# Films that contain magnesium: ionisation energy, electron affinity and band gap

For 13 films that contain magnesium, we worked out the ionisation energy, electron affinity and band gap. The method was PBEsol, and the program was VASP 6.6.1. The table shows the values. The structures used here come from an earlier relaxation with PBE.

| crystal | crystal structure | film | ionisation energy (eV) | electron affinity (eV) | band gap (eV) |
|---|---|---|---|---|---|
| MgF2(001) | Pa-3 | 7.5 Å | 8.16 | 2.85 | 5.31 |
| CaMgF4(010) | Cmmm | 3.6 Å | 6.79 | 2.93 | 3.85 |
| MgWO4(010) | P2/c | 17.3 Å | 6.95 | 3.68 | 3.26 |
| Mg2Ti3O8(100) | C2/m | 4.9 Å | 5.40 | 2.64 | 2.77 |
| MgV2O6(010) | C2/m | 5.2 Å | 7.64 | 5.17 | 2.47 |
| MgSiP2(010) | Pna2_1 | 12.1 Å | 5.62 | 3.99 | 1.64 |
| MgZn3O4(10-10) | – | 11 Å, Mg at the surface | 5.14 | 3.96 | 1.18 |
| NaMgAs(001) | P4/nmm | 7.2 Å | 3.05 | 2.00 | 1.05 |
| MgZnCdO3(11-20) | P3m1 | 10.1 Å | 5.52 | 4.50 | 1.02 |
| Mg2SiSnN4(100) | I-4 | 4.7 Å | 4.45 | 3.73 | 0.72 |
| MgSnPb4S6(110) | P2/m | 10.8 Å | 4.69 | 4.07 | 0.63 |
| Mg6SiGeSn(100) | Imm2 | 4.6 Å | 3.86 | 3.40 | 0.46 |
| Mg2Sn(111) | antifluorite | 11.8 Å | 3.45 | 3.30 | 0.15 |

Of all the crystals, MgF2(001) has the largest band gap (5.31 eV). Mg2Sn(111) has the smallest band gap (0.15 eV). The ionisation energy and the band gap tend to rise together. A crystal with a higher ionisation energy usually has a larger band gap too. The trend does not hold for MgSnPb4S6(110) and NaMgAs(001). MgSnPb4S6(110) has an ionisation energy of 4.69 eV and NaMgAs(001) one of 3.05 eV. Still, the band gap of MgSnPb4S6(110) is smaller: 0.63 eV against 1.05 eV. The mean band gap is 0.49 eV for the 4 crystals that contain tin. It is 2.51 eV for the other crystals.